This table lists the substitution energy, maximum atomic spin moment, gap between filled and empty levels and distance to the site's neighbours of 11 point defects in crystals that contain oxygen. The values were calculated with r2SCAN+D3(BJ)-ATM in the unnamed plane-wave code.

```json
[
  {"crystal": "GeO2", "crystal structure": "Pbcn", "defect": "Nb-doped, cell of 24 atoms", "substitution energy (eV)": -1.8, "max. spin moment of an atom (μB)": 0.51, "gap between filled and empty levels (eV)": 0.0, "mean distance to neighbours (Å)": 2.01},
  {"crystal": "Ta2O5", "crystal structure": "C2/c", "defect": "Na-doped, cell of 28 atoms", "substitution energy (eV)": 13.4, "max. spin moment of an atom (μB)": 1.26, "gap between filled and empty levels (eV)": 0.9, "mean distance to neighbours (Å)": 2.24},
  {"crystal": "ZrSiO4", "crystal structure": "I4_1/a", "defect": "As-doped, cell of 24 atoms", "substitution energy (eV)": 9.4, "max. spin moment of an atom (μB)": 0.33, "gap between filled and empty levels (eV)": 1.0, "mean distance to neighbours (Å)": 2.24},
  {"crystal": "Sr3V2O8", "crystal structure": "R-3m", "defect": "P-doped, cell of 52 atoms", "substitution energy (eV)": 6.6, "max. spin moment of an atom (μB)": 0.41, "gap between filled and empty levels (eV)": 1.0, "mean distance to neighbours (Å)": 2.21},
  {"crystal": "CaAl2O4", "crystal structure": "P2_1/m", "defect": "Sc-doped, cell of 28 atoms", "substitution energy (eV)": 1.7, "max. spin moment of an atom (μB)": 0.59, "gap between filled and empty levels (eV)": 0.4, "mean distance to neighbours (Å)": 2.38},
  {"crystal": "ScVO4", "crystal structure": "I4_1/a", "defect": "In-doped, cell of 24 atoms", "substitution energy (eV)": 7.2, "max. spin moment of an atom (μB)": 0.64, "gap between filled and empty levels (eV)": 0.8, "mean distance to neighbours (Å)": 2.07},
  {"crystal": "Si3GeO8", "crystal structure": "Cmmm", "defect": "N-doped, cell of 48 atoms", "substitution energy (eV)": 4.7, "max. spin moment of an atom (μB)": 0.61, "gap between filled and empty levels (eV)": 1.6, "mean distance to neighbours (Å)": 1.84},
  {"crystal": "In2Ge2O7", "crystal structure": "C2/m", "defect": "Bi-doped, cell of 33 atoms", "substitution energy (eV)": 4.1, "max. spin moment of an atom (μB)": 0.26, "gap between filled and empty levels (eV)": 0.5, "mean distance to neighbours (Å)": 2.08},
  {"crystal": "ZnGeO3", "crystal structure": "Pnma", "defect": "Ga-doped, cell of 40 atoms", "substitution energy (eV)": 1.3, "max. spin moment of an atom (μB)": 0.06, "gap between filled and empty levels (eV)": 0.0, "mean distance to neighbours (Å)": 1.97},
  {"crystal": "MgO2", "crystal structure": "Pa-3", "defect": "Li-doped, cell of 48 atoms", "substitution energy (eV)": 3.6, "max. spin moment of an atom (μB)": 0.07, "gap between filled and empty levels (eV)": 0.0, "mean distance to neighbours (Å)": 2.10},
  {"crystal": "SrTiO3", "crystal structure": "I4/mcm", "defect": "Rh-doped, cell of 40 atoms", "substitution energy (eV)": 8.9, "max. spin moment of an atom (μB)": 2.28, "gap between filled and empty levels (eV)": 1.2, "mean distance to neighbours (Å)": 2.74}
]
```

The highest substitution energy in the table belongs to Na-doped Ta2O5 (13.4 eV). The lowest substitution energy belongs to Nb-doped GeO2 (−1.8 eV). The gap between filled and empty levels and the substitution energy seem to rise together. There may be exceptions to this. Comparing N-doped Si3GeO8 and Na-doped Ta2O5 shows an exception. The gap between filled and empty levels is larger for N-doped Si3GeO8 (1.6 eV) than for Na-doped Ta2O5 (0.9 eV). The substitution energy, however, is lower for N-doped Si3GeO8 (4.7 eV) than for Na-doped Ta2O5 (13.4 eV). A mean substitution energy of 2.1 eV is found for the 4 crystals that contain germanium. The remaining crystals give a mean of 7.3 eV. The defect energies assume exchange of atoms with the pure elements. The defects themselves are neutral.